Computed values of work function and density of states near the Fermi level for films with (010) faces

Calculations with PBE in CP2K 2026.2 were carried out for 13 films with (010) faces. The table gives the resulting work function and density of states near the Fermi level. The crystal structures were relaxed beforehand with LDA.

```
crystal         crystal structure    film  work function (eV)  DOS within 0.2 eV of the Fermi level (states/eV per atom)
WMoC2S2(010)                   Cm   3.7 Å                5.22                                                        0.5
VRuO4(010)                 P2_1/c   9.5 Å                5.20                                                        0.6
NbWMo(010)                   Fmm2   6.7 Å                4.87                                                        1.0
TiTaW2(010)                  Cmm2   6.8 Å                4.77                                                        1.2
TiVCo2Si2(010)             P2_1/m   5.4 Å                4.73                                                        1.2
NbW(010)                     Cmmm   4.5 Å                4.54                                                        1.2
TaMo4(010)                   Fmmm   6.7 Å                4.50                                                        1.0
WSiGe(010)                   Cmmm   8.0 Å                4.43                                                        0.5
Ta2NbN3(010)                 Ima2   4.5 Å                4.43                                                        0.9
TaSiGe(010)                  Fdd2   4.4 Å                4.37                                                        0.5
TiTaAl4(010)                 Amm2   3.9 Å                4.36                                                        0.7
Hf2Ti7(010)                  Amm2  13.6 Å                4.17                                                        1.3
TiTaGe2(010)                 Amm2   8.9 Å                3.78                                                        0.8
```

Comparing the density of states near the Fermi level with the work function across the table reveals no clear pattern. Taking the 3 crystals that contain germanium as a group gives a mean density of states near the Fermi level of 0.6 states/eV per atom, compared with 1.0 states/eV per atom for the rest of the table.